### Point defects in crystals that contain lead: density of states near the Fermi level and defect formation energy

Take 14 point defects in crystals that contain lead. Their density of states near the Fermi level and defect formation energy, as listed below, were obtained from PBE calculations in CP2K.

| crystal | crystal structure | defect | DOS within 0.4 eV of the Fermi level (states/eV per atom) | defect formation energy (eV) |
|---|---|---|---|---|
| Ti2CdPb | I4/mmm | Cd interstitial, cell of 33 atoms | 0.95 | 4.00 |
| Ge11Pb | P3m1 | Ge vacancy (site 5 of 11), cell of 47 atoms | 0.17 | 1.96 |
| Pd3Pb2As | R-3m | As vacancy, cell of 23 atoms | 0.52 | 1.61 |
| Pd2PbAs2 | P4/nmm | Pb-on-Pd antisite (5-fold site), cell of 30 atoms | 0.42 | 1.44 |
| Li3Pb | Fm-3m | Pb vacancy, cell of 31 atoms | 0.33 | 1.44 |
| Ti6GaPb | P-6m2 | Pb-on-Ti antisite (site 2 of 2), cell of 24 atoms | 1.17 | 1.32 |
| Na2Au2GePb | Cm | Na vacancy (site 2 of 2), cell of 23 atoms | 0.33 | 1.26 |
| YPbPSe | P4/mmm | P-on-Se antisite, cell of 32 atoms | 0.15 | 1.10 |
| Rh6GePb | P-6m2 | Rh vacancy (site 2 of 2), cell of 23 atoms | 1.03 | 0.52 |
| RhPb2 | I4/mcm | Rh vacancy, cell of 23 atoms | 0.60 | 0.17 |
| LaAl2Pb2 | P-3m1 | Al-on-Pb antisite, cell of 30 atoms | 0.44 | 0.12 |
| SiGe2Pb | P3m1 | Si vacancy, cell of 35 atoms | 0.22 | −0.04 |
| Nb6SnPb | Pm-3 | Nb-on-Sn antisite, cell of 32 atoms | 0.98 | −0.04 |
| ZnPb | CsCl type | O interstitial, cell of 33 atoms | 0.44 | −1.82 |

In the table, the Pb-on-Ti antisite in Ti6GaPb has the highest density of states near the Fermi level. That value is 1.17 states/eV per atom. At the other end sits the P-on-Se antisite in YPbPSe, with 0.15 states/eV per atom. Does the defect formation energy follow the density of states near the Fermi level? In this table, not in any clear way.

The defects carry no charge. Their energies are given for exchange of atoms with the pure elements.